Listed below are 17 point defects in crystals that contain tungsten with their defect formation energy, outward shift of the neighbours and maximum shift of a host atom, all calculated in UPET 0.3.1 with PET-OMat-S+D3(BJ).

| crystal | crystal structure | defect | defect formation energy (eV) | mean outward shift of neighbours (Å) | max. shift of a host atom (Å) |
|---|---|---|---|---|---|
| W2Mo2Se3S5 | P3m1 | Mo vacancy (site 1 of 2), cell of 35 atoms | 6.25 | 0.015 | 0.100 |
| WSeS | R3m | S-on-Se antisite, cell of 36 atoms | -0.61 | -0.011 | 0.034 |
| WMoS4 | Pmma | S vacancy (next to 1 Mo and 2 W), cell of 23 atoms | 3.52 | -0.018 | 0.042 |
| WMoTe2Se2 | P3m1 | Te-on-Se antisite (next to 3 Mo), cell of 24 atoms | 0.62 | 0.054 | 0.055 |
| W2TeSe3 | P3m1 | W vacancy (next to 6 Se), cell of 23 atoms | 4.32 | -0.029 | 0.073 |
| WMoSeS3 | P3m1 | S vacancy (site 4 of 6), cell of 35 atoms | 3.54 | 0.001 | 0.106 |
| W4TeS7 | P3m1 | S vacancy (site 3 of 7), cell of 35 atoms | 3.73 | -0.011 | 0.051 |
| W4TeSe7 | P3m1 | Te-on-W antisite (site 3 of 4), cell of 36 atoms | 3.78 | 0.259 | 0.515 |
| WSe2 | P6_3/mmc | W vacancy, −3% biaxial strain in the (0001) plane, cell of 23 atoms | 2.63 | -0.067 | 0.070 |
| WMo3Se3S5 | P3m1 | W-on-Mo antisite (site 3 of 3), cell of 36 atoms | 0.30 | 0.003 | 0.008 |
| W4Se3S5 | P3m1 | Se-on-W antisite (site 3 of 4), cell of 36 atoms | 4.69 | 0.117 | 0.142 |
| WMoSe2S2 | P3m1 | S vacancy (next to 3 Mo), cell of 23 atoms | 3.56 | -0.010 | 0.078 |
| W3MoS8 | Imm2 | S vacancy (site 1 of 4), cell of 23 atoms | 3.56 | -0.025 | 0.038 |
| W2MoSe2S4 | Cm | Se-on-S antisite (site 1 of 4), cell of 27 atoms | 0.59 | 0.011 | 0.030 |
| WMoSe4 | P-3m1 | W vacancy, cell of 35 atoms | 4.26 | -0.063 | 0.068 |
| W3MoSeS7 | P3m1 | S vacancy (site 7 of 7), cell of 47 atoms | 3.54 | -0.023 | 0.072 |
| W2Se3S | C2/m | Se-on-S antisite, cell of 24 atoms | 0.61 | 0.026 | 0.042 |

The Te-on-W antisite in W4TeSe7 has the largest maximum shift of a host atom in the table (0.515 Å). The smallest belongs to the W-on-Mo antisite in WMo3Se3S5 (0.008 Å). Crystals with a higher defect formation energy tend to have a larger maximum shift of a host atom, though not in every case.

The W vacancy in WMoSe4 has a higher defect formation energy than the S vacancy in WMoSeS3 (4.26 eV against 3.54 eV). Its maximum shift of a host atom, at 0.068 Å, is nevertheless smaller than the 0.106 Å of the S vacancy in WMoSeS3. The defect formation energy hardly separates the S vacancy in W4TeS7 from the Te-on-W antisite in W4TeSe7 (3.73 eV against 3.78 eV), while the maximum shift of a host atom does (0.051 Å against 0.515 Å). For the 4 crystals that contain tellurium, the mean maximum shift of a host atom comes to 0.173 Å. For the others it comes to 0.064 Å.